This data set contains 13 crystals that contain niobium. For each, VASP with PBEsol provides the calculated formation energy and density of states near the Fermi level.

```
crystal	structure	formation energy (eV/atom)	DOS within 0.2 eV of the Fermi level (states/eV per atom)
NbSnPb2O6	I4/m	-1.763	0.345
Hf2NbN3	P-3m1	-1.739	0.314
HfNb4N5	Immm	-1.392	0.346
TiNb4CN4	C2/m	-1.264	0.412
HfTa2NbC4	Cm	-0.778	0.298
NbCr4N5	Immm	-0.663	0.683
Ta2NbGe6	C222	-0.359	0.399
HfTaNbSi3	I4mm	-0.300	0.608
TiNbAl2	Heusler	-0.148	1.011
NbSi2B	R3m	0.030	0.412
Zr3Nb2Al	R32	0.031	1.163
NbMoSi3C5	P3m1	0.045	0.367
Nb4Te3	R-3m	0.056	1.090
```

As a rule, though not without exceptions, the density of states near the Fermi level is higher where the formation energy is higher. Compare NbMoSi3C5 with NbCr4N5: NbMoSi3C5 has a higher formation energy (0.045 eV/atom against -0.663 eV/atom), and still its density of states near the Fermi level is lower (0.367 states/eV per atom against 0.683 states/eV per atom).